**Table of gap between filled and empty levels and maximum atomic spin moment for point defects in crystals that contain oxygen**

For 10 point defects in crystals that contain oxygen, gap between filled and empty levels and maximum atomic spin moment were computed with N12, using VASP, and are collected below. For the structures, a prior r2SCAN relaxation was used.

```
crystal    crystal structure                        defect  gap between filled and empty levels (eV)  max. spin moment of an atom (μB)
TaInO4                  P2/c                       3.12% P                                     0.746                               0.3
BiFeO3                   R3c    Ga-doped, cell of 40 atoms                                     0.682                               3.6
ZnO                 wurtzite    Pt-doped, cell of 36 atoms                                     0.451                               1.2
Bi2O3                   P31c    Ge-doped, cell of 40 atoms                                     0.260                               0.3
GeO2                  P3_121    Zn-doped, cell of 27 atoms                                     0.249                               0.4
BaTiO3                   R3m    Rb-doped, cell of 45 atoms                                     0.000                               0.0
LaAlO3                  R-3c                        25% Pb                                     0.000                               0.2
SrCaTi2O6              I-42m  Ti vacancy, cell of 39 atoms                                     0.000                               0.4
Ba2CuO2F                R-3m  Ba vacancy, cell of 41 atoms                                     0.000                               0.2
YTaO4                   P2/c    Sr-doped, cell of 24 atoms                                     0.000                               0.1
```

Set side by side, gap between filled and empty levels and maximum atomic spin moment mostly move in the same direction, a larger gap between filled and empty levels going with a larger maximum atomic spin moment. An exception is TaInO4 with 3.12% P against Pt-doped ZnO. Its gap between filled and empty levels is larger (0.746 eV against 0.451 eV), yet its maximum atomic spin moment is smaller (0.3 μB against 1.2 μB).